# Calculated density and Young's modulus of crystals of space group P2_1/m

The table lists the density and Young's modulus of 7 crystals of space group P2_1/m, calculated with r2SCAN+rVV10 in the unnamed plane-wave code.

```
crystal  density (g/cm³)  Young's modulus (GPa)
PbSeO3              7.14                     59
GeSnTe              5.61                     38
Sn2Te               5.59                     39
Ge2Te               5.45                     54
MoO3                4.84                    117
SrSeO3              4.76                     85
Y2Si2O7             4.11                    161
```

A higher Young's modulus generally goes with a lower density. Compare PbSeO3 with Sn2Te: the Young's modulus is 59 GPa and 39 GPa, so PbSeO3 has the higher Young's modulus. The density of PbSeO3 (7.14 g/cm³) is nevertheless higher than that of Sn2Te (5.59 g/cm³). The highest density belongs to PbSeO3 (7.14 g/cm³), the lowest density to Y2Si2O7 (4.11 g/cm³).